## Sheets that contain antimony: electron affinity and energy above the bulk

For 14 sheets that contain antimony, the electron affinity and energy above the bulk given here were computed at the PBE+D3(BJ) level using the unnamed code.

| crystal | form | electron affinity (eV) | energy above the bulk (J/m²) |
|---|---|---|---|
| Sb2S3 | 3 layers | 4.16 | 0.6 |
| Sb2Se3 | 2 layers | 4.21 | 0.5 |
| BiSbN2F2 | 2 layers | 4.61 | 0.5 |
| Sb2Te3 | single layer | 4.13 | 0.5 |
| BiSb5Te9 | 2 layers | 4.30 | 0.5 |
| Bi3SbTe6 | single layer | 4.26 | 0.4 |
| Bi2Sb2Te3Se3 | 2 layers | 4.63 | 0.4 |
| Bi5SbTe8Se | single layer | 4.40 | 0.4 |
| BiSbTeSe2 | 3 layers | 4.76 | 0.4 |
| ScSbTe3 | 3 layers | 4.85 | 0.4 |
| Sb2TeSeS | 3 layers | 4.74 | 0.4 |
| MgSbSe3 | single layer | 4.83 | 0.4 |
| BiSbS3 | single layer | 5.12 | 0.3 |
| Sb4Se3S3 | single layer | 4.94 | 0.3 |

The electron affinities and energies above the bulk broadly run against each other: where the electron affinity is larger, the energy above the bulk is mostly lower. BiSbN2F2 and Bi3SbTe6 run counter to this tendency. BiSbN2F2 has the larger electron affinity of the two, 4.61 eV against 4.26 eV, but a higher energy above the bulk, 0.5 J/m² against 0.4 J/m². The largest electron affinity in the table belongs to BiSbS3 (5.12 eV), and the smallest to Sb2Te3 (4.13 eV).